# Summary of densities of states near the Fermi level in crystals of two elements

Using VASP with LAK, we computed the densities of states near the Fermi level of 14 crystals of two elements. The table summarizes the results. All crystal structures used here come from an earlier relaxation with r2SCAN. Mean atomic masses come from the chemical formulas, not from the calculations.

| crystal | structure | mean atomic mass (u) | DOS within 0.2 eV of the Fermi level (states/eV per atom) |
|---|---|---|---|
| TiNb7 | P2/m | 87.28 | 1.4 |
| GeSn3 | I-42d | 107.19 | 0.5 |
| NbO2 | I4_1/amd | 41.63 | 0.2 |
| PtRu9 | P-6m2 | 110.47 | 0.9 |
| Ge5Sn3 | Cm | 89.91 | 0.1 |
| Au3Pb | Pmmn | 199.53 | 0.3 |
| NbN | P6_3/mmc | 53.46 | 0.6 |
| WP2 | C2/m | 81.93 | 0.3 |
| InAg2 | Cm | 110.19 | 0.2 |
| V2N | R-3m | 38.63 | 0.7 |
| TaC | P-62m | 96.48 | 0.5 |
| Hf3Ga2 | P4/mbm | 134.98 | 0.9 |
| Nb3Al5 | Pmmm | 51.70 | 0.5 |
| CoBi | NiAs type | 133.96 | 0.8 |

No clear link between mean atomic mass and density of states near the Fermi level appears in these data. In this set, the density of states near the Fermi level is highest for TiNb7 (1.4 states/eV per atom) and lowest for Ge5Sn3 (0.1 states/eV per atom). The mean atomic mass of PtRu9 is 110.47 u and that of InAg2 is 110.19 u, nearly equal, but the densities of states near the Fermi level differ clearly, 0.9 states/eV per atom versus 0.2 states/eV per atom.